# Crystals that contain cadmium: mean nearest-neighbour distance and formation energy

In CP2K 2026.2, with PBE+D3, the mean nearest-neighbour distance and formation energy were calculated for 7 crystals that contain cadmium, and the table reports the results. The mean atomic mass is not a calculated result but follows from the formula.

| crystal | structure | mean atomic mass (u) | mean nearest-neighbour distance (Å) | formation energy (eV/atom) |
|---|---|---|---|---|
| Li2CdCl4 | spinel | 38 | 2.511 | -1.6553 |
| Na2CdCl4 | Pbam | 43 | 2.690 | -1.6800 |
| Zn5CdS6 | P3m1 | 53 | 2.347 | -0.8766 |
| MgCd5O6 | Cm | 57 | 2.150 | -1.2885 |
| MgCdTe2 | I-42d | 98 | 2.806 | -0.6798 |
| CdHgBr4 | P-4m2 | 105 | 2.652 | -0.8536 |
| CdI2 | R-3m | 122 | 3.017 | -0.8440 |

Taken over the whole table, a higher formation energy is mostly found together with a higher mean atomic mass. With a mean atomic mass of 43 u, Na2CdCl4 exceeds Li2CdCl4 (38 u) in this respect, yet the formation energy of Na2CdCl4, -1.6800 eV/atom, is lower than that of Li2CdCl4, -1.6553 eV/atom.